Calculations with HSE06@PBE in GPAW 26.7.0 gave the band gaps of 10 crystals that contain tellurium. These values are collected in the table. All structures had first been relaxed with r2SCAN. The column of mean atomic mass is not output of the calculations. It is taken from the formula.

```
crystal       structure  mean atomic mass (u)  band gap (eV)
ZnCd5Te6           P31m                 116.1           1.46
Cd4Te3Se             Cm                 113.9           1.14
MgPbTeSe            R3m                 109.5           0.90
ZnCdTe2          Pmn2_1                 108.2           1.61
Zn7HgTe7Se           Pm                 101.9           1.31
Ge2SnTe2Se         P3m1                  99.7           0.69
ZnTe        zinc blende                  96.5           2.08
Zn6Te4SeS          C222                  84.5           1.90
Sr2Hf2TeO5         I422                  74.0           2.92
Sr2MgTeO6        P4/mmm                  42.3           2.75
```

The band gap is largest for Sr2Hf2TeO5 and smallest for Ge2SnTe2Se. The values are 2.92 eV and 0.69 eV. Crystals with a larger band gap mostly have a lower mean atomic mass. ZnCd5Te6 is an exception. Its band gap is larger than that of Ge2SnTe2Se, 1.46 eV against 0.69 eV. Yet its mean atomic mass is higher, 116.1 u against 99.7 u. 5 crystals in the table contain selenium. Their mean band gap is 1.19 eV. The others average 2.16 eV. Some of these crystals exist only on paper. Calculations of this kind do not show which can be made.